The mean nearest-neighbour distance and surface energy of 19 films with (100) faces were calculated with MACE-MPA-0 in MACE and are gathered in the table that follows.

| crystal | crystal structure | film | mean nearest-neighbour distance (Å) | surface energy (J/m²) |
|---|---|---|---|---|
| Sr3Hg2(100) | P4/mbm | 13.7 Å | 3.39 | 0.428 |
| GaIn4Sb5(100) | I-4m2 | 9.3 Å | 2.79 | 0.392 |
| Zr2SiPb(100) | Pmn2_1 | 8.0 Å | 2.74 | 1.276 |
| In4NiAg(100) | I422 | 6.7 Å | 2.68 | 0.463 |
| CuAuSn(100) | I4/mmm | 4.1 Å | 2.64 | 0.666 |
| VAl3(100) | I4/mmm | 3.7 Å | 2.60 | 1.659 |
| MnAlGe(100) | P4/nmm | 7.8 Å | 2.48 | 1.423 |
| Co3Cu(100) | I4/mmm | 7.0 Å | 2.43 | 2.120 |
| Fe3Co2Ni(100) | Cmmm | 5.8 Å | 2.43 | 2.236 |
| Co3Pd(100) | Imm2 | 6.4 Å | 2.42 | 1.999 |
| Ti2NiIrSi2(100) | Pmn2_1 | 5.6 Å | 2.40 | 2.410 |
| NiRuSi4(100) | C2/m | 18.8 Å | 2.34 | 1.217 |
| YSc2In2N5(100) | C2/m | 9.5 Å | 2.21 | 1.569 |
| VO2(100) | rutile | 6.9 Å | 1.86 | 0.827 |
| ZrTiO4(100) | Pmn2_1 | 3.9 Å | 1.86 | 0.436 |
| RuB2(100) | Pmmn | 4.3 Å | 1.85 | 2.410 |
| Al3Cu2AgO6(100) | C2/m | 6.5 Å | 1.84 | 2.361 |
| SnSiO4(100) | I-4 | 7.9 Å | 1.69 | 0.389 |
| ScPO4(100) | I-4 | 11.4 Å | 1.60 | 0.863 |

Across these crystals, knowing the mean nearest-neighbour distance says little about the surface energy. The largest mean nearest-neighbour distance in the set belongs to Sr3Hg2(100) (3.39 Å), and the smallest belongs to ScPO4(100) (1.60 Å).